## Table of outward shift of the neighbours, gap between filled and empty levels and maximum shift of a host atom for point defects in crystals that contain indium

The table below lists the outward shift of the neighbours, gap between filled and empty levels and maximum shift of a host atom of 11 point defects in crystals that contain indium, all calculated with PBE+D3(BJ) in VASP 6.6.1.

```
crystal,crystal structure,defect,mean outward shift of neighbours (Å),gap between filled and empty levels (eV),max. shift of a host atom (Å)
GaIn3Te4,P3m1,"In vacancy (site 1 of 3), cell of 31 atoms",-0.665,0.00,1.5
InSb3Se6,R3m,"Se vacancy (site 5 of 6), cell of 29 atoms",-0.152,0.18,0.2
In2TeSe,R3m,"Se-on-Te antisite, cell of 28 atoms",-0.067,0.09,0.1
Ga3InSe2S2,P3m1,"S-on-Se antisite (site 2 of 2), cell of 32 atoms",-0.036,0.93,0.0
In4Se3S,P3m1,"S-on-Se antisite (site 2 of 3), cell of 32 atoms",-0.032,0.44,0.0
GaIn3Se3S,P3m1,"S-on-Se antisite (site 1 of 3), cell of 32 atoms",-0.029,0.47,0.0
Ga2In2Se3S,P3m1,"Se-on-S antisite, cell of 32 atoms",0.045,0.53,0.0
InSb3Te3Se3,P1,"Se-on-Sb antisite (site 3 of 3), cell of 30 atoms",0.054,0.00,0.3
GaInS2,P-6m2,"In-on-Ga antisite, cell of 32 atoms",0.136,1.06,0.2
Ga3InSe3S,P3m1,"S-on-Ga antisite (next to 1 Ga and 3 Se), cell of 32 atoms",0.187,0.07,0.5
InS,R3m,"In vacancy (site 1 of 2), cell of 27 atoms",0.282,0.00,1.6
```

The 8 crystals that contain selenium have a mean maximum shift of a host atom of 0.1 Å, while the others average 1.1 Å. The maximum shift of a host atom and the gap between filled and empty levels broadly move in opposite directions here, with a larger maximum shift of a host atom typically paired with a smaller gap between filled and empty levels. One exception to this is the In-on-Ga antisite in GaInS2, which has a larger maximum shift of a host atom than the S-on-Se antisite in In4Se3S (0.2 Å against 0.0 Å), yet its gap between filled and empty levels of 1.06 eV is larger than the 0.44 eV of the S-on-Se antisite in In4Se3S.